### Point defects in crystals that contain germanium, defect formation energy and maximum gap near the Fermi level

Below are the defect formation energy and maximum gap near the Fermi level for 7 point defects in crystals that contain germanium. I computed every value with rev-vdW-DF2 in VASP.

| crystal | crystal structure | defect | defect formation energy (eV) | max. gap near the Fermi level (eV) |
|---|---|---|---|---|
| GeSnO2 | P4/nmm | O vacancy (next to 4 Sn), cell of 31 atoms | 4.114 | 0.229 |
| Ge4TeSe2S | Pm | S-on-Se antisite (site 1 of 2), cell of 32 atoms | -0.235 | 0.665 |
| GeSb2Se4 | R3m | Sb vacancy (site 2 of 2), cell of 27 atoms | 1.059 | 0.264 |
| GeBiSb3Te7 | P3m1 | Te vacancy (site 5 of 7), cell of 35 atoms | 1.904 | 0.282 |
| GeBi2Sb2Te7 | P3m1 | Sb vacancy (site 1 of 2), cell of 35 atoms | 2.071 | 0.378 |
| Ge2SeS | Pmn2_1 | Se-on-S antisite, cell of 32 atoms | 0.295 | 0.814 |
| ScGe2SbTe5 | P3m1 | Sc vacancy, cell of 35 atoms | 4.277 | 0.220 |

I see a tendency for the maximum gap near the Fermi level to be smaller where the defect formation energy is higher. Compare the Sb vacancy in GeBi2Sb2Te7 and the Sb vacancy in GeSb2Se4. The defect formation energy of the Sb vacancy in GeBi2Sb2Te7 is higher (2.071 eV against 1.059 eV), and still its maximum gap near the Fermi level is larger (0.378 eV against 0.264 eV). I treat the defects as neutral and take the pure elements as the reservoir for added or removed atoms.